Calculated elastic constant C11 and lattice parameter a of crystals of the CsCl type

For 17 crystals of the CsCl type, the elastic constant C11 and lattice parameter a given below were calculated with SevenNet-0 using SevenNet.

| crystal | C11 (GPa) | a (Å) |
|---|---|---|
| NaAg | 18.2 | 3.561 |
| CdAg | 59.0 | 3.400 |
| MgAg | 62.8 | 3.340 |
| CaPd | 72.2 | 3.533 |
| GdCu | 94.3 | 3.509 |
| MgPd | 102.4 | 3.187 |
| ScPt | 132.8 | 3.308 |
| YIr | 154.8 | 3.438 |
| ZrRh | 156.6 | 3.305 |
| CuPd | 156.9 | 3.016 |
| MnNi | 170.1 | 2.916 |
| LuIr | 176.6 | 3.355 |
| FeRh | 197.3 | 3.014 |
| AlRu | 241.2 | 3.007 |
| AlCo | 251.2 | 2.855 |
| TiRu | 290.3 | 3.086 |
| TaMo | 299.3 | 3.235 |

TaMo shows the highest elastic constant C11 in the table (299.3 GPa), while NaAg shows the lowest elastic constant C11 (18.2 GPa). Where the elastic constant C11 is higher, the lattice parameter a is usually smaller. TaMo has a higher elastic constant C11 than MnNi (299.3 GPa against 170.1 GPa), yet its lattice parameter a is larger, at 3.235 Å against 2.916 Å. Another counterexample is LuIr, whose elastic constant C11 is higher than that of MgPd (176.6 GPa against 102.4 GPa), while its lattice parameter a, at 3.355 Å, is larger than the 3.187 Å of MgPd. A mean elastic constant C11 of 46.7 GPa applies to the 3 crystals that contain silver, while the rest average 178.3 GPa.